Point defects in crystals that contain ruthenium: density of states near the Fermi level and distance to the site's neighbours

Calculations with PBE in the unnamed plane-wave code give the density of states near the Fermi level and distance to the site's neighbours of the 14 point defects in crystals that contain ruthenium shown in the table.

| crystal | crystal structure | defect | DOS within 0.4 eV of the Fermi level (states/eV per atom) | mean distance to neighbours (Å) |
|---|---|---|---|---|
| IrRu3O8 | R-3 | Cl-doped, cell of 24 atoms | 0.5 | 2.18 |
| Ru2O3 | C2/c | 16.7% F | 0.6 | 2.23 |
| AlGa5Ru6 | Pmmm | 8.33% Cu | 0.7 | 2.66 |
| ZrRu | CsCl type | W-doped, cell of 32 atoms | 0.5 | 2.76 |
| BaSrRu2O6 | Amm2 | Cl-doped, cell of 30 atoms | 0.6 | 2.27 |
| MgRuSn4 | I4/mcm | Ag-doped, cell of 24 atoms | 0.2 | 2.99 |
| RhRu5 | Pmm2 | 5% Pt | 0.9 | 2.71 |
| K2RuMoO6 | P4/mmm | In-doped, cell of 40 atoms | 0.4 | 2.14 |
| Ba2TiRuO6 | P4/mmm | Bi-doped, cell of 40 atoms | 0.3 | 2.23 |
| PtRu5 | P-6m2 | Ag-doped, +1.5% biaxial strain in the (0001) plane, cell of 24 atoms | 1.1 | 2.75 |
| Ta3Ru5B2 | P4/mbm | Hf-doped, cell of 40 atoms | 0.2 | 2.67 |
| LaRu3Si2 | P6/mmm | 8.33% Ga | 0.8 | 2.56 |
| TiRuO4 | Cmmm | 12.5% N | 0.3 | 1.95 |
| TiIr2RuO8 | Pmmm | N-doped, cell of 24 atoms | 0.5 | 1.92 |

The distance to the site's neighbours hardly separates AlGa5Ru6 with 8.33% Cu (2.66 Å) from Hf-doped Ta3Ru5B2 (2.67 Å). The density of states near the Fermi level does: 0.7 states/eV per atom against 0.2 states/eV per atom. No clear trend connects the distance to the site's neighbours with the density of states near the Fermi level for these crystals.